A comparison of formation energy, lattice parameter a and density across crystals of space group Pmm2 that contain ruthenium

For 11 crystals of space group Pmm2 that contain ruthenium, the formation energy, lattice parameter a and density were calculated with PBEsol using the unnamed plane-wave code, and the results are gathered in the following table. It should be kept in mind that the mean atomic mass is determined by the formula and is not an outcome of the calculations.

| crystal | formation energy (eV/atom) | a (Å) | density (g/cm³) | mean atomic mass (u) |
|---|---|---|---|---|
| RuOsB4 | -0.28 | 2.8566 | 10.4 | 55.8 |
| RuPbBi2O6 | -0.91 | 3.9488 | 8.4 | 82.2 |
| RuW2MoC4 | -0.05 | 2.8810 | 12.6 | 76.6 |
| CoPdIrRuSi8 | -0.46 | 3.8387 | 6.5 | 56.9 |
| CoPtIrRuSi8 | -0.51 | 3.8572 | 7.4 | 64.3 |
| CoNiIrRuSi8 | -0.49 | 3.8328 | 6.4 | 53.0 |
| TiCoIrRuSi8 | -0.46 | 3.8728 | 6.1 | 52.1 |
| AlCuRu2 | -0.05 | 2.7460 | 9.3 | 73.2 |
| Ni6PtRu | 0.05 | 4.1293 | 11.8 | 81.0 |
| Ni3Ru5Ge4 | -0.10 | 3.9082 | 10.3 | 81.0 |
| TiTaNbRu3 | -0.41 | 3.0486 | 11.5 | 104.2 |

Within this set, Ni6PtRu has the highest formation energy, at 0.05 eV/atom, whereas RuPbBi2O6 has the lowest formation energy, at -0.91 eV/atom. Looking across the table, the density is mostly higher where the formation energy is higher, even if this does not hold for every pair of crystals.

An exception can be seen in TiCoIrRuSi8 compared with RuPbBi2O6, since TiCoIrRuSi8 has a higher formation energy (-0.46 eV/atom as opposed to -0.91 eV/atom) but a lower density (6.1 g/cm³ as opposed to 8.4 g/cm³). The comparison of AlCuRu2 with TiTaNbRu3 gives a further exception. Here the higher formation energy belongs to AlCuRu2 (-0.05 eV/atom, against -0.41 eV/atom for TiTaNbRu3), while the density of AlCuRu2, at 9.3 g/cm³, is lower than the 11.5 g/cm³ found for TiTaNbRu3. Along CoNiIrRuSi8 -0.49 eV/atom, CoPdIrRuSi8 -0.46 eV/atom, CoPtIrRuSi8 -0.51 eV/atom, where the changing element moves down its group, the formation energy goes up at some steps and down at others.